Crystals of space group Amm2: calculated minimum direct gap, mean nearest-neighbour distance, effective electron mass and minimum optical phonon frequency

Listed below are 8 crystals of space group Amm2 with their minimum direct gap, mean nearest-neighbour distance, effective electron mass and minimum optical phonon frequency, all calculated with r2SCAN using the unnamed plane-wave code.

```
crystal      minimum direct gap (eV)  mean nearest-neighbour distance (Å)  electron mass (mₑ)  min. optical phonon at Γ (cm⁻¹)
BaCaZr2O6                        4.3                               2.1571                 0.8                              −92
Al2In2BiP3                       0.4                               2.4819                 0.1                               41
Al2Ga2SbAs3                      0.5                               2.4834                 0.1                               52
In4AsP3                          0.7                               2.5678                 0.1                               49
BaCaTi2O6                        2.9                               2.0229                 0.8                               23
SrTi2SnO6                        2.3                               1.9693                 0.9                              −67
Al4As3P                          1.8                               2.4181                 0.3                               80
BaCaHf2O6                        4.6                               2.1562                 0.7                              −85
```

- In general, the minimum optical phonon frequency is lower where the minimum direct gap is larger.
- Al4As3P and Al2In2BiP3 are one exception to this tendency: Al4As3P has the larger minimum direct gap (1.8 eV against 0.4 eV), yet its minimum optical phonon frequency is higher (80 cm⁻¹ against 41 cm⁻¹).
- In the series BaCaTi2O6 23 cm⁻¹, BaCaZr2O6 −92 cm⁻¹, BaCaHf2O6 −85 cm⁻¹, the minimum optical phonon frequency does not change in one direction down the group.

Phonon frequencies below zero in this table stand for imaginary frequencies. Their presence means that the structure is not stable as given.